## Crystals of space group P4mm compared by density of states near the Fermi level, mean nearest-neighbour distance and formation energy

Listed are 14 crystals of space group P4mm together with their density of states near the Fermi level, mean nearest-neighbour distance and formation energy. The values were calculated in CP2K with PBE. The mean atomic mass is included for reference. It is derived from the composition, not calculated.

```
crystal,DOS within 0.2 eV of the Fermi level (states/eV per atom),mean nearest-neighbour distance (Å),mean atomic mass (u),formation energy (eV/atom)
Ca4AlBi,0.710,3.24,66.05,-0.396
Ca4SnBi,0.727,3.24,81.33,-0.616
Ti3Ta2CuRu4,0.469,2.68,97.33,-0.480
SrPd2AsP,0.414,2.65,81.27,-0.731
Mo2Si3Ge,0.118,2.61,58.13,-0.325
TiAlCu2,0.645,2.58,50.49,-0.199
SrZrPd4Si4,0.534,2.56,71.69,-0.662
SrZrCu4Si4,0.296,2.49,54.54,-0.327
Pd3PtSi4,0.219,2.48,78.34,-0.483
NiPtSi2,0.258,2.38,77.49,-0.452
Ti2HgN2,0.514,2.10,64.87,-0.884
LiSnO3,0.772,2.06,34.73,-1.096
Ti2ZnN2,0.502,2.00,37.83,-0.872
LiTiO3,0.521,1.92,20.56,-2.230
```

Ca4AlBi and Ti2HgN2 have nearly the same mean atomic mass, 66.05 u and 64.87 u, yet differ clearly in mean nearest-neighbour distance, with 3.24 Å against 2.10 Å. In general, a higher mean atomic mass goes together with a larger mean nearest-neighbour distance in this set, although the relation is not strict. The tendency does not hold for Pd3PtSi4 and Mo2Si3Ge. With a mean atomic mass of 78.34 u, Pd3PtSi4 exceeds Mo2Si3Ge (58.13 u) in this respect, but its mean nearest-neighbour distance of 2.48 Å is smaller than that of Mo2Si3Ge, which is 2.61 Å.